# A table of crystals that contain gold and their bulk moduli

The unnamed code was used to compute the bulk moduli of 9 crystals that contain gold with PBEsol. The table collects the results. The mean atomic mass is bookkeeping. It follows from the formula of each crystal.

<table>
<tr><th>crystal</th><th>bulk modulus (GPa)</th><th>mean atomic mass (u)</th></tr>
<tr><td>AuGa2 (fluorite)</td><td>87</td><td>112.1</td></tr>
<tr><td>ScAu (CsCl type)</td><td>117</td><td>121.0</td></tr>
<tr><td>AuZn (CsCl type)</td><td>143</td><td>131.2</td></tr>
<tr><td>AuIn2 (Fm-3m)</td><td>68</td><td>142.2</td></tr>
<tr><td>AuSb2 (Pa-3)</td><td>86</td><td>146.8</td></tr>
<tr><td>CuAu3 (I4/mmm)</td><td>173</td><td>163.6</td></tr>
<tr><td>Au3Ag (Pm-3m)</td><td>161</td><td>174.7</td></tr>
<tr><td>Au2Bi (Fd-3m)</td><td>123</td><td>201.0</td></tr>
<tr><td>AuPb2 (I4/mcm)</td><td>68</td><td>203.8</td></tr>
</table>

Does the mean atomic mass follow the bulk modulus here? Not in any clear way.